**Volume per atom, formation energy and net spin moment per atom in a set of crystals that contain chromium**

Here I have collected volume per atom, formation energy and net spin moment per atom for 12 crystals that contain chromium. All values were calculated with PBE+U, using VASP.

| crystal | structure | volume per atom (Å³) | formation energy (eV/atom) | net moment per atom (μB) |
|---|---|---|---|---|
| CrTlAu2F6 | Fm-3m | 17.12 | -1.634 | 0.00 |
| Cr2Fe3O8 | Cmce | 11.43 | -1.732 | 0.77 |
| NaCr4Co3O12 | Im-3 | 9.99 | -1.812 | 0.20 |
| Rb2Cr6O13 | C2/m | 12.87 | -1.989 | 0.57 |
| MnCrSbO6 | P4_2nm | 10.75 | -2.002 | 0.00 |
| Ba2CrSeO6 | Fm-3m | 13.16 | -2.243 | 0.38 |
| Ca2CrNiO5 | Ima2 | 12.78 | -2.381 | 0.44 |
| LiCrPO4 | Pnma | 11.09 | -2.574 | 0.00 |
| LiCrTlF6 | P-3 | 13.79 | -2.665 | 0.00 |
| CsNb2CrO7 | Pmc2_1 | 14.74 | -2.679 | 0.27 |
| SrCr2P2O8 | P1 | 13.61 | -2.709 | 0.61 |
| CsCrF5 | Pmc2_1 | 18.59 | -2.907 | 0.00 |

Across these crystals, the volume per atom does not follow the net spin moment per atom in any obvious way. For the 3 entries that contain fluorine, the mean net spin moment per atom is 0.00 μB. The remaining entries give 0.36 μB.